Table of density of states near the Fermi level, volume per atom and density for crystals with the rock-salt structure

Calculations with vdW-DF-cx in VASP 6.6.1 gave density of states near the Fermi level, volume per atom and density for 6 crystals with the rock-salt structure, as tabulated below.

| crystal | DOS within 0.2 eV of the Fermi level (states/eV per atom) | volume per atom (Å³) | density (g/cm³) |
|---|---|---|---|
| VC | 0.6 | 8.85 | 5.909 |
| TaC | 0.3 | 11.06 | 14.491 |
| NbC | 0.4 | 11.26 | 7.733 |
| MoP | 1.2 | 14.86 | 7.092 |
| SiSn | 0.5 | 22.09 | 5.518 |
| ScBi | 0.2 | 26.41 | 7.984 |

Values of density of states near the Fermi level range from 0.2 states/eV per atom for ScBi to 1.2 states/eV per atom for MoP. In most pairs of crystals, the one with the higher density of states near the Fermi level has the lower density. MoP and SiSn run against this tendency. MoP has the higher density of states near the Fermi level, 1.2 states/eV per atom against 0.5 states/eV per atom, yet its density is higher: 7.092 g/cm³ against 5.518 g/cm³. In the series VC 0.6 states/eV per atom, NbC 0.4 states/eV per atom, TaC 0.3 states/eV per atom, only one element changes, and density of states near the Fermi level decreases at every step.